Crystals that contain zinc: minimum direct gap and formation energy

The table gives calculated minimum direct gap and formation energy for 9 crystals that contain zinc. The calculations were done in the unnamed plane-wave code at the r2SCAN level.

```
crystal             structure  minimum direct gap (eV)  formation energy (eV/atom)
ZnCd5Te4Se2              P3m1                     0.75                       -0.61
Zn5Cd2Se7                 R3m                     1.32                       -0.80
Zn5TeSe2S2               Imm2                     1.65                       -0.82
Zn3Cd2SeS4              I-4m2                     1.76                       -0.89
TiZnCu2S4                 I-4                     1.25                       -0.93
Zn4SeS3                  P3m1                     2.17                       -0.95
Mg2ZnCdSe4                 Pm                     2.15                       -1.12
Mg2ZnCdSe4              I-42m                     2.24                       -1.13
ZnAgF3       cubic perovskite                     2.92                       -1.99
```

Looking at the formation energy, the two ends are ZnCd5Te4Se2 (-0.61 eV/atom) and ZnAgF3 (-1.99 eV/atom). In general, the minimum direct gap goes down as the formation energy goes up, although not in every case. Zn5TeSe2S2 and TiZnCu2S4 depart from this pattern. The formation energy is higher for Zn5TeSe2S2 (-0.82 eV/atom) than for TiZnCu2S4 (-0.93 eV/atom), yet the minimum direct gap of Zn5TeSe2S2, at 1.65 eV, is larger than the 1.25 eV found for TiZnCu2S4.